Results for crystals of space group P-6m2 that contain oxygen: density and volume per atom

Values of density and volume per atom for 14 crystals of space group P-6m2 that contain oxygen are given below. They were calculated with the unnamed plane-wave code at the PBE level. Mean atomic masses are given from the formula and are not calculation results.

```
crystal  density (g/cm³)  mean atomic mass (u)  volume per atom (Å³)
Hg2O               9.515                   139                 24.27
LaHfO              8.474                   111                 21.78
Sb2Te4O            6.057                   110                 30.15
NaTa3O2            7.853                   100                 21.07
SnPb2O3            5.119                    97                 31.42
KHfO2              4.696                    62                 22.07
YZr2O2             3.235                    61                 31.14
Ti3BiO3            5.115                    57                 18.58
ZnBeTeO            5.455                    54                 16.59
Cu3O2              4.481                    45                 16.50
TiO2               3.061                    27                 14.44
Al2PO              3.045                    25                 13.76
NaAl5O2            2.974                    24                 13.25
MgSi4O8            2.085                    20                 16.21
```

The volume per atom ranges from 13.25 Å³ for NaAl5O2 to 31.42 Å³ for SnPb2O3. A higher mean atomic mass tends to go with a larger volume per atom. This is a tendency, not a strict rule. Compare LaHfO with YZr2O2. The mean atomic mass is 111 u for LaHfO and 61 u for YZr2O2. The volume per atom is 21.78 Å³ for LaHfO and 31.14 Å³ for YZr2O2, so LaHfO has the smaller volume per atom despite its higher mean atomic mass. Another case is Hg2O compared with SnPb2O3. Hg2O has the higher mean atomic mass of the two, 139 u, while SnPb2O3 has 97 u. However, the volume per atom of Hg2O is 24.27 Å³, which is smaller than the value for SnPb2O3, 31.42 Å³. LaHfO and Sb2Te4O are close in mean atomic mass (111 u, 110 u) but not in volume per atom (21.78 Å³, 30.15 Å³).